The values in the table are not measured but calculated: Debye temperature, elastic constant C44 and maximum zone-centre phonon frequency without LO shift for 9 crystals of space group I4/mmm, obtained with PET-OMat-S in UPET 0.3.1. The mean atomic mass in the table is simply derived from the formula of each crystal.

\begin{tabular}{lrrrr}
\hline
crystal & elastic Debye temperature (K) & mean atomic mass (u) & C44 (GPa) & max. phonon at Γ, no LO shift (cm⁻¹) \\
\hline
Sc2GaN3 & 750 & 33.61 & 145 & 639.1 \\
FeCo8 & 468 & 58.59 & 129 & 248.7 \\
TaAl3 & 470 & 65.47 & 94 & 347.8 \\
Cu8Ru & 336 & 67.72 & 86 & 221.8 \\
TiNb2N3 & 593 & 45.95 & 60 & 538.7 \\
Ba2CaN2 & 232 & 68.55 & 17 & 436.7 \\
SnPb2SeS2 & 203 & 112.70 & 12 & 161.1 \\
ZnPb2Te2Se & 150 & 135.66 & 8 & 210.0 \\
K2CdCl4 & 185 & 47.49 & 6 & 233.0 \\
\hline
\end{tabular}

As a rule, the elastic constant C44 and the Debye temperature rise together here, although the rule need not hold for every pair. Not every pair follows this. Although FeCo8 has a higher elastic constant C44 than TiNb2N3 (129 GPa against 60 GPa), its Debye temperature is lower (468 K against 593 K). Of the crystals in the table, Sc2GaN3 has the highest elastic constant C44, 145 GPa, and K2CdCl4 the lowest, 6 GPa.